Crystals that contain tellurium: calculated bulk modulus, shear modulus and density

This table lists 14 crystals that contain tellurium together with their bulk modulus, shear modulus and density, each computed with SevenNet-l3i5+D3(BJ) as implemented in SevenNet.

| crystal | structure | bulk modulus (GPa) | shear modulus (GPa) | density (g/cm³) |
|---|---|---|---|---|
| Na3SbTe4 | I-43m | 14 | 1 | 5.0 |
| GaAgTe2 | I-42d | 44 | 9 | 6.0 |
| In2TeSe | P6_3mc | 28 | 10 | 5.5 |
| Bi4Te2SeS3 | Pm | 28 | 13 | 7.3 |
| MgZnHgTe3 | C222 | 41 | 13 | 5.8 |
| Zn2Cd2TeSe2S | R3m | 52 | 14 | 5.3 |
| Zn3HgTe4 | P3m1 | 46 | 15 | 6.3 |
| Bi4Te4SO | P2/m | 41 | 15 | 8.2 |
| Bi2Sb2Te5S | Cm | 36 | 16 | 7.1 |
| BiSbTeSe2 | R3m | 33 | 16 | 7.1 |
| BiSb3Te4SeS | Cm | 37 | 16 | 6.7 |
| GeSnBi4Te8 | Cm | 45 | 16 | 7.5 |
| BiSb3Te2Se4 | Pm | 37 | 17 | 6.7 |
| BiSb3Te4S2 | Cm | 38 | 17 | 6.6 |

The bulk modulus and the shear modulus do not appear to be related in any systematic way here. Among the 3 crystals that contain zinc, the mean bulk modulus is 46 GPa. The remaining crystals have a mean of 35 GPa.